**Table of ionisation energy, minimum direct gap and electron affinity for films with (110) faces**

This table collects calculated values of ionisation energy, minimum direct gap and electron affinity for 7 films with (110) faces. The calculations used PBE+D3 as implemented in CP2K 2026.2. The structures used here come from an earlier relaxation with PBEsol.

| crystal | crystal structure | film | ionisation energy (eV) | minimum direct gap (eV) | electron affinity (eV) |
|---|---|---|---|---|---|
| Al2GaN3(110) | – | 9 Å, Ga at the surface | 4.57 | 0.40 | 4.16 |
| InAs(110) | zinc blende | 6.5 Å | 4.86 | 0.89 | 4.46 |
| AlN(110) | – | 9 Å, Al at the surface | 4.63 | 1.10 | 3.53 |
| GaP(110) | zinc blende | 21.1 Å | 5.33 | 1.73 | 4.27 |
| Cs2RbI3(110) | I4/mmm | 7.5 Å | 5.25 | 3.85 | 1.40 |
| Na2BrCl(110) | P4/mmm | 11.5 Å | 6.72 | 4.67 | 2.06 |
| RbK2Cl3(110) | I4/mmm | 12.7 Å | 6.15 | 4.97 | 1.17 |

At 4.46 eV, the electron affinity of InAs(110) is the largest in the table. At the other end stands RbK2Cl3(110), with 1.17 eV. Crystals with a larger minimum direct gap tend to have a smaller electron affinity. The tendency does not hold for InAs(110) and Al2GaN3(110). Although the minimum direct gap is larger for InAs(110), at 0.89 eV compared with 0.40 eV, its electron affinity of 4.46 eV is larger than the 4.16 eV of Al2GaN3(110).